# Calculated maximum gap near the Fermi level and substitution energy for point defects in crystals that contain oxygen

The maximum gap near the Fermi level and substitution energy of 16 point defects in crystals that contain oxygen are given in the table. All of them were obtained from calculations with r2SCAN in VASP.

| crystal | crystal structure | defect | max. gap near the Fermi level (eV) | substitution energy (eV) |
|---|---|---|---|---|
| Li6BrClO2 | P4/mmm | Mg-doped, cell of 30 atoms | 3.6 | 2.6 |
| BaSrZr2O6 | I-42m | Ta-doped, cell of 40 atoms | 3.9 | 2.6 |
| SrMoO4 | I4_1/a | K-doped, cell of 48 atoms | 4.1 | 5.9 |
| MgZnGe2O6 | R3 | H-doped, cell of 40 atoms | 3.8 | 6.1 |
| YScAlInO6 | R3 | Si-doped, cell of 40 atoms | 3.4 | 3.0 |
| GeO2 | P4_2/mnm | P-doped, cell of 48 atoms | 2.2 | 1.9 |
| KPd2O3 | R-3m | Ba-doped, cell of 48 atoms | 0.4 | −1.9 |
| Mg2GeO4 | spinel | Ga-doped, cell of 56 atoms | 4.0 | 2.2 |
| Cu2O | Pn-3m | Te-doped, cell of 24 atoms | 0.4 | 1.1 |
| MgZn2O3 | P3m1 | Li-doped, cell of 48 atoms | 1.9 | 0.8 |
| ZnO | zinc blende | Ge-doped, cell of 32 atoms | 0.8 | 2.1 |
| LiNbO2 | P6_3/mmc | Mg-doped, cell of 32 atoms | 1.9 | 1.5 |
| Ba2TaBiO6 | R-3 | Pb-doped, cell of 40 atoms | 1.7 | 0.8 |
| YCuO2 | R-3m | Ag-doped, cell of 28 atoms | 2.9 | 0.5 |
| Mg3Zn2CdO6 | P31m | Ga-doped, cell of 36 atoms | 1.8 | −0.2 |
| MgGaInO4 | R3m | Cd-doped, cell of 28 atoms | 2.2 | 3.2 |

- Of the crystals in the table, H-doped MgZnGe2O6 has the highest substitution energy (6.1 eV) and Ba-doped KPd2O3 the lowest substitution energy (−1.9 eV).
- There is a tendency for a larger maximum gap near the Fermi level to go with a higher substitution energy. It is a tendency, not a strict rule.
- Compare Ag-doped YCuO2 with Ge-doped ZnO: the maximum gap near the Fermi level is 2.9 eV for Ag-doped YCuO2 and 0.8 eV for Ge-doped ZnO, so Ag-doped YCuO2 has the larger maximum gap near the Fermi level. Even so, its substitution energy of 0.5 eV is lower than the 2.1 eV of Ge-doped ZnO.
- Ga-doped Mg2GeO4 and Cd-doped MgGaInO4 go against the trend as well. The maximum gap near the Fermi level of Ga-doped Mg2GeO4 is larger (4.0 eV compared with 2.2 eV), but its substitution energy (2.2 eV) is lower than that of Cd-doped MgGaInO4 (3.2 eV).